### Calculated Young's modulus, mean nearest-neighbour distance, elastic constant C44 and elastic constant C33 for crystals of three elements

The table lists the Young's modulus, mean nearest-neighbour distance, elastic constant C44 and elastic constant C33 of 9 crystals of three elements, calculated with PET-OMAD-S in UPET.

\begin{tabular}{lrrrrr}
\hline
crystal & structure & Young's modulus (GPa) & mean nearest-neighbour distance (Å) & C44 (GPa) & C33 (GPa) \\
\hline
BaRh2P2 & I4/mmm & 124.8 & 2.536 & 41.57 & 118 \\
ZrCO4 & I4\_1/amd & 296.7 & 1.524 & 130.58 & 572 \\
GaMoSi & P3\_212 & 281.1 & 2.573 & 101.59 & 380 \\
MoPbO4 & I4\_1/a & 66.5 & 1.917 & 24.07 & 89 \\
ZrHfC & R3m & 106.2 & 2.257 & 12.98 & 219 \\
CaPd2Si2 & I4/mmm & 111.6 & 2.559 & 54.66 & 179 \\
Al4SbAs3 & P3m1 & 80.4 & 2.486 & 27.55 & 126 \\
BaLaSi4 & P6/mmm & 75.4 & 2.695 & 50.52 & 102 \\
AlGa7Sb8 & P3m1 & 66.8 & 2.645 & 22.59 & 100 \\
\hline
\end{tabular}

Of the crystals listed, ZrCO4 has the highest elastic constant C33, at 572 GPa, and MoPbO4 the lowest, at 89 GPa. A higher elastic constant C33 mostly goes with a higher Young's modulus. One exception is ZrHfC. It has a higher elastic constant C33 than BaRh2P2, 219 GPa against 118 GPa, but a lower Young's modulus, 106.2 GPa against 124.8 GPa.